### Crystals that contain selenium: band gap and effective hole mass

The table lists 6 crystals that contain selenium with their band gap and effective hole mass, calculated with PBEsol in GPAW 26.7.0. Mean atomic masses are taken from the formulas, not from the calculations.

```
crystal             mean atomic mass (u)  band gap (eV)  hole mass (mₑ)
Na3AlGeSe (Ima2)                    41.3            0.4            1.10
Mg6Zn2Te7Se (Imm2)                  78.0            0.5            0.47
Zn2Sn2SeS3 (P3m1)                   67.9            0.6            0.50
Zn5CdSe3S3 (Cm)                     64.4            1.4            0.32
Mg2ZnCdSe4 (Cm)                     67.8            1.4            0.31
CsLuSe2 (R-3m)                     116.5            1.6            0.37
```

The largest band gap in the table is found for CsLuSe2 (1.6 eV), the smallest for Na3AlGeSe (0.4 eV). A larger effective hole mass tends to go with a smaller band gap, though not in every case. Against the tendency, the band gap of CsLuSe2 is larger than that of Mg2ZnCdSe4 (1.6 eV against 1.4 eV), although CsLuSe2 has the larger effective hole mass (0.37 mₑ against 0.31 mₑ).